Computed longitudinal speed of sound, mean nearest-neighbour distance and band gap for crystals that contain antimony

The table that follows gathers 15 crystals that contain antimony together with their longitudinal speed of sound, mean nearest-neighbour distance and band gap. The values are not measured but calculated, with LDA as implemented in Quantum ESPRESSO. The mean atomic mass in the table is not a result of the calculations. It follows directly from the chemical formula.

| crystal | structure | longitudinal speed of sound (km/s) | mean nearest-neighbour distance (Å) | mean atomic mass (u) | band gap (eV) |
|---|---|---|---|---|---|
| AlB2SbP2 | P3m1 | 7.4 | 2.105 | 38.7 | 0.22 |
| K2Mg2SbP | Imma | 4.3 | 2.915 | 46.6 | 1.54 |
| Mg3Sb | Cu3Au type | 4.4 | 3.121 | 48.7 | 0.00 |
| Al4SbAs3 | P-43m | 5.5 | 2.478 | 56.8 | 0.64 |
| AlGa2SbP2 | P3m1 | 5.5 | 2.383 | 58.4 | 0.00 |
| B6Sb5P | P3m1 | 6.4 | 2.163 | 58.7 | 0.47 |
| BSb | zinc blende | 6.1 | 2.247 | 66.3 | 0.71 |
| Al4Sb3As | P-43m | 4.9 | 2.544 | 68.5 | 0.75 |
| Al4Sb3As | P3m1 | 4.9 | 2.564 | 68.5 | 0.28 |
| Mg2AgSb | Heusler | 4.0 | 2.966 | 69.6 | 0.00 |
| AlSb | zinc blende | 4.7 | 2.644 | 74.4 | 1.12 |
| LiSbTe2 | R-3m | 3.4 | 2.956 | 96.0 | 0.65 |
| La4SbAs3 | Pm-3m | 4.4 | 3.079 | 112.8 | 0.00 |
| InSb | zinc blende | 3.6 | 2.792 | 118.3 | 0.00 |
| La4Sb3As | Pm-3m | 4.1 | 3.162 | 124.5 | 0.00 |

Of the crystals in the table, AlB2SbP2 has the highest longitudinal speed of sound, 7.4 km/s, and LiSbTe2 the lowest, 3.4 km/s. A higher longitudinal speed of sound goes, in most cases, with a smaller mean nearest-neighbour distance. Consider Mg3Sb and InSb. The longitudinal speed of sound is 4.4 km/s for Mg3Sb and 3.6 km/s for InSb, so Mg3Sb has the higher longitudinal speed of sound. Its mean nearest-neighbour distance, however, is larger: 3.121 Å, as against 2.792 Å. The mean longitudinal speed of sound is 6.6 km/s for the 3 crystals that contain boron and 4.5 km/s for all the others.